Maximum shift of a host atom and defect formation energy in a set of point defects in crystals that contain carbon

Below you'll find maximum shift of a host atom and defect formation energy of 8 point defects in crystals that contain carbon, as calculated with PBE in GPAW.

```
crystal     crystal structure                                               defect  max. shift of a host atom (Å)  defect formation energy (eV)
Si4GeSnC4                P3m1     C-on-Si antisite (site 2 of 4), cell of 30 atoms                            0.3                          4.39
SiC                    P6_3mc            C vacancy (site 1 of 2), cell of 31 atoms                            0.1                          4.09
Si7C                    P-43m                          C vacancy, cell of 31 atoms                            0.1                          3.23
Si3GeSnC3                Pmm2            C vacancy (3-fold site), cell of 31 atoms                            0.2                          1.71
Ga4C3                    R-3m            C vacancy (6-fold site), cell of 27 atoms                            0.1                          1.41
Si3GePb3C5               P3m1           Si vacancy (site 3 of 3), cell of 35 atoms                            0.6                          0.55
Si3Ge3C2                 P3m1  C vacancy (next to 3 Ge and 1 Si), cell of 31 atoms                            0.7                         −0.31
TiTaNbC3                 P3m1                  Ti-on-Nb antisite, cell of 24 atoms                            0.0                         −0.66
```

For the Ti-on-Nb antisite in TiTaNbC3 the maximum shift of a host atom is 0.0 Å, the smallest in the set, whereas the C vacancy in Si3Ge3C2 reaches 0.7 Å, the largest. For these crystals, knowing the maximum shift of a host atom tells you little about the defect formation energy. Averaged over the 4 crystals that contain germanium, the maximum shift of a host atom is 0.4 Å, compared with 0.1 Å for the rest. The defects are neutral, and their energies are for atoms exchanged with the pure elements.